Below are the elastic constant C13 and volume per atom for 12 crystals of two elements. I obtained every value from optB88-vdW calculations run in CP2K.

| crystal | structure | C13 (GPa) | volume per atom (Å³) |
|---|---|---|---|
| HfTe2 | CdI2 type | 11.06 | 31.75 |
| WP | WC type | 157.72 | 14.78 |
| GaP | P6_3/mmc | 2.35 | 25.35 |
| HfO2 | rutile | 144.48 | 12.46 |
| MoSe2 | P6_3/mmc | 11.70 | 21.63 |
| AuI | P4_2/ncm | 12.50 | 33.14 |
| NbAs | I4_1md | 106.94 | 18.01 |
| WO3 | P4/nmm | 88.82 | 13.97 |
| AuBr | P4_2/ncm | 15.25 | 28.10 |
| NbP | I4_1md | 120.01 | 16.20 |
| MoP | WC type | 140.99 | 14.74 |
| LiAu2 | CdI2 type | 49.57 | 16.49 |

Broadly, a crystal with a larger volume per atom has a lower elastic constant C13 in these results. The trend fails for AuI and GaP. AuI leads in volume per atom, 33.14 Å³ to 25.35 Å³, and yet its elastic constant C13 of 12.50 GPa is higher than the 2.35 GPa of GaP. WP comes out with the highest elastic constant C13 in the table, 157.72 GPa, while the lowest elastic constant C13, 2.35 GPa, belongs to GaP.